The table below lists the density and volume per atom of 10 elemental crystals, all of which were calculated with TPSS in JDFTx.

| crystal | structure | density (g/cm³) | volume per atom (Å³) |
|---|---|---|---|
| Pt | bcc | 20.8 | 15.59 |
| Au | bcc | 18.7 | 17.46 |
| Pd | bcc | 11.9 | 14.89 |
| Pb | bcc | 11.6 | 29.72 |
| Mo | bcc | 10.2 | 15.59 |
| Nb | fcc | 8.3 | 18.54 |
| In | bcc | 7.3 | 26.02 |
| Zn | bcc | 7.3 | 14.87 |
| Ti | fcc | 4.6 | 17.22 |
| Al | bcc | 2.6 | 17.02 |

No evident connection between the volume per atom and the density can be read from the table. Density is the mean atomic mass divided by the volume per atom. With the mass in u and the volume in Å³, multiplying the quotient by 1.6605 gives the density in g/cm³.